Calculated with PW91 in VASP, the minimum direct gap and mean nearest-neighbour distance of 18 crystals that contain titanium are set out below.

```
crystal            structure  minimum direct gap (eV)  mean nearest-neighbour distance (Å)
Y2TiGeO6                 R32                      0.9                                2.004
Y2TiSnO6                 R32                      1.1                                2.045
TiSi3O8                 P2/m                      1.2                                1.811
BaTiCO                  P3m1                      1.3                                2.090
TiSnPb2O6               Amm2                      1.7                                2.039
Ba2HfTiO6             P4/mmm                      2.0                                2.195
Ba2ZrTiO6             P4/mmm                      2.0                                2.198
SrTiO3      cubic perovskite                      2.1                                2.133
Ba2TiSiO6              Fm-3m                      2.2                                2.069
HfTiPb2O6               Amm2                      2.2                                2.043
ZrTiPb2O6               Amm2                      2.2                                2.038
BaTiO3                  P4mm                      2.3                                2.095
ZrTiPb2O6               Pmm2                      2.3                                2.045
Ca2TiSiO6              Fm-3m                      2.4                                1.978
BaSrTiSnO6              Pmmm                      2.8                                2.172
SrCaTiSnO6              Pmmm                      2.9                                2.139
BaTiO3                   R3m                      3.0                                2.060
MgTiO3                   R-3                      3.5                                1.914
```

Judged from this table, mean nearest-neighbour distance and minimum direct gap are not related in any obvious manner. Although their mean nearest-neighbour distances are almost equal, at 2.045 Å and 2.060 Å, Y2TiSnO6 and BaTiO3 (R3m) differ clearly in minimum direct gap: 1.1 eV against 3.0 eV. It should be borne in mind that calculations such as these do not establish whether the crystals can be made. Several exist only on paper.